# Computed effective hole mass and minimum direct gap for crystals of three elements

The table lists the effective hole mass and minimum direct gap of 10 crystals of three elements, calculated with PBEsol in SIESTA. The crystal structures used here had previously been relaxed with r2SCAN. The mean atomic mass listed in the table is obtained from the formula and does not depend on the calculations.

| crystal | structure | hole mass (mₑ) | mean atomic mass (u) | minimum direct gap (eV) |
|---|---|---|---|---|
| Hf2N2O | C2/m | 0.87 | 80.20 | 2.21 |
| Y2HfO5 | Cmcm | 1.62 | 54.54 | 4.39 |
| Pb2SeS | P3m1 | 0.30 | 131.36 | 1.21 |
| Al5As3P2 | I-4m2 | 0.29 | 42.16 | 1.44 |
| HfSnO4 | I4_1/a | 2.05 | 60.20 | 3.13 |
| WSnO5 | Pmc2_1 | 4.48 | 54.65 | 1.53 |
| ZrHf2O6 | P-3m1 | 0.70 | 60.47 | 3.59 |
| Si10GeSn | Cm | 0.20 | 39.35 | 0.77 |
| B3AsO6 | C2 | 3.17 | 20.33 | 4.85 |
| YAl4N5 | C2/m | 0.48 | 26.69 | 2.19 |

Minimum direct gap and effective hole mass are positively correlated in this set: crystals whose minimum direct gap is larger mostly have a larger effective hole mass. This does not apply to every pair. ZrHf2O6 has a larger minimum direct gap than WSnO5 (3.59 eV and 1.53 eV) and nevertheless a smaller effective hole mass (0.70 mₑ and 4.48 mₑ).